Transverse speed of sound and mean nearest-neighbour distance of crystals of space group Fm-3m

Calculated transverse speed of sound and mean nearest-neighbour distance for 11 crystals of space group Fm-3m (PBE, the unnamed code). Unlike the other columns, the mean atomic mass follows from the formula alone.

| crystal | transverse speed of sound (km/s) | mean atomic mass (u) | mean nearest-neighbour distance (Å) |
|---|---|---|---|
| BaSrTi2O6 | 4.4 | 41.67 | 2.155 |
| KLaZr2O6 | 4.0 | 45.64 | 2.253 |
| Ba2NbRuO6 | 3.5 | 56.46 | 2.191 |
| Ba2TiPbO6 | 3.3 | 62.57 | 2.197 |
| ZrZnF6 | 3.0 | 33.82 | 2.027 |
| ZrMnF6 | 2.9 | 32.52 | 2.039 |
| Li6MnCl8 | 2.7 | 25.35 | 2.561 |
| Ti6AgAu | 1.6 | 74.01 | 2.888 |
| Cs2TlMoF6 | 1.4 | 68.01 | 2.401 |
| K2WCl6 | 1.4 | 52.75 | 2.639 |
| Rb2WCl6 | 1.2 | 63.05 | 2.660 |

There is a general tendency here for a higher transverse speed of sound to go with a smaller mean nearest-neighbour distance. KLaZr2O6 goes against this: its transverse speed of sound is higher than that of ZrMnF6 (4.0 km/s against 2.9 km/s), yet its mean nearest-neighbour distance of 2.253 Å is larger than the 2.039 Å of ZrMnF6. The 4 crystals that contain oxygen have a mean transverse speed of sound of 3.8 km/s, the others one of 2.0 km/s. BaSrTi2O6 has the highest transverse speed of sound, at 4.4 km/s. Rb2WCl6 has the lowest, at 1.2 km/s. These calculations do not show whether all of these crystals can be made. Some exist only on paper.